# Minimum direct gap, electron affinity, mean nearest-neighbour distance and ionisation energy computed for films that contain phosphorus

The table below lists the minimum direct gap, electron affinity, mean nearest-neighbour distance and ionisation energy of 11 films that contain phosphorus, calculated with r2SCAN in the unnamed code.

| crystal | crystal structure | film | minimum direct gap (eV) | electron affinity (eV) | mean nearest-neighbour distance (Å) | ionisation energy (eV) |
|---|---|---|---|---|---|---|
| ZnP2(100) | Pna2_1 | 18.4 Å | 1.835 | 3.6 | 2.2298 | 5.186 |
| Ba4P2O(110) | Cmce | 16.2 Å | 1.316 | 1.3 | 2.8208 | 2.561 |
| Al2GaP3(11-20) | P3m1 | 5.8 Å | 0.864 | 5.0 | 2.3346 | 5.766 |
| BaZn2P2(100) | I4/mmm | 4.0 Å | 1.552 | 2.0 | 2.4728 | 3.583 |
| AlP(10-10) | wurtzite | 10.0 Å | 2.347 | 3.7 | 2.3183 | 5.922 |
| BaAgP(11-20) | P6_3/mmc | 6.6 Å | 0.387 | 3.2 | 2.7295 | 3.578 |
| Sc2BiP(11-20) | P6_3/mmc | 3.8 Å | 0.892 | 4.7 | 2.6391 | 5.609 |
| AlGa3InP5(11-20) | R3m | 3.9 Å | 2.388 | 3.6 | 2.3061 | 5.915 |
| In5Sb2AsP2(010) | Cm | 4.4 Å | 1.806 | 3.5 | 2.5723 | 5.284 |
| InHgPSe(11-20) | R3m | 12.6 Å | 1.008 | 4.6 | 2.5232 | 5.559 |
| In5Sb2P3(100) | Imm2 | 6.5 Å | 0.939 | 4.4 | 2.6009 | 5.186 |

A higher ionisation energy mostly goes with a larger electron affinity in this table. The trend does not hold for every pair. AlP(10-10) has the higher ionisation energy (5.922 eV against 5.609 eV), yet its electron affinity is smaller than that of Sc2BiP(11-20) (3.7 eV against 4.7 eV). The mean electron affinity is 2.2 eV over the 3 crystals that contain barium and 4.1 eV over the rest.